Calculated bulk modulus and volume per atom for 6 crystals of space group Pm-3m follow. Method: PBE+D4, program: CP2K 2026.2.

| crystal | bulk modulus (GPa) | volume per atom (Å³) |
|---|---|---|
| As | 87.2 | 19.751 |
| Lu4Sb3P | 72.6 | 25.884 |
| CsRb3H4 | 11.6 | 28.024 |
| Sb | 60.4 | 29.415 |
| Cs3RbH4 | 10.4 | 30.458 |
| Bi | 52.4 | 33.798 |

In most pairs of crystals, the one with the larger volume per atom has the lower bulk modulus. Sb and CsRb3H4 break the pattern. Volume per atom: 29.415 Å³ for Sb, 28.024 Å³ for CsRb3H4. Bulk modulus: 60.4 GPa for Sb, 11.6 GPa for CsRb3H4, so the bulk modulus of Sb is higher. At the top of the bulk modulus range is As with 87.2 GPa. At the bottom is Cs3RbH4 with 10.4 GPa.